## A comparison of effective hole mass and band gap across crystals that contain gallium

For 6 crystals that contain gallium, the effective hole mass and band gap were calculated with PBEsol+SOC using GPAW 26.7.0, and the results are gathered in the following table. Structural relaxation had been performed earlier with PBE, and the resulting crystal structures were used as they were. It should be kept in mind that the mean atomic mass is determined by the formula and is not an outcome of the calculations.

| crystal | structure | mean atomic mass (u) | hole mass (mₑ) | band gap (eV) |
|---|---|---|---|---|
| Ga4As3P | Amm2 | 66.83 | 0.062 | 0.33 |
| Ga3AsP2 | Imm2 | 57.67 | 0.144 | 0.99 |
| GaP | zinc blende | 50.35 | 0.203 | 1.51 |
| GaBP2 | R3m | 35.62 | 0.260 | 0.35 |
| GaAlP2 | P-4m2 | 39.66 | 0.271 | 1.49 |
| GaN | zinc blende | 41.87 | 0.397 | 1.60 |

In most cases, a crystal whose effective hole mass is larger than that of another has the lower mean atomic mass of the two, though some pairs depart from this pattern. The comparison between GaN and GaBP2 does not fit this picture. The effective hole mass of GaN is 0.397 mₑ, larger than the 0.260 mₑ of GaBP2, but the mean atomic mass of GaN is higher, at 41.87 u compared with 35.62 u. Within this set, GaN has the largest effective hole mass, at 0.397 mₑ, whereas Ga4As3P has the smallest effective hole mass, at 0.062 mₑ.